Using VASP 6.6.1 with r2SCAN, we obtained the volume per atom and density of states near the Fermi level of 13 crystals that contain boron, listed below.

```
crystal    structure  volume per atom (Å³)  DOS within 0.2 eV of the Fermi level (states/eV per atom)
Hf4BC3         Pm-3m                 12.78                                                      0.254
Sc3PbB         Pm-3m                 20.46                                                      0.214
BAs        NiAs type                 12.46                                                      0.301
Ti6GaBSb         P-6                 15.95                                                      0.602
B2SbN             Cm                 12.70                                                      0.247
NiB             Pnma                  7.92                                                      0.366
Ta4BC           I422                 13.28                                                      0.442
SrHfB2C2       P-3m1                 10.41                                                      0.162
InB2Bi2As         Cm                 22.44                                                      0.325
HfB2          P6/mmm                  9.86                                                      0.097
InBP2           P3m1                 18.14                                                      0.045
Nb6BC3          Amm2                 12.22                                                      0.398
MnB2            R-3m                  7.51                                                      0.535
```

In this set, the volume per atom spans 7.51 Å³ (MnB2) to 22.44 Å³ (InB2Bi2As). Here the density of states near the Fermi level and the volume per atom appear largely unrelated.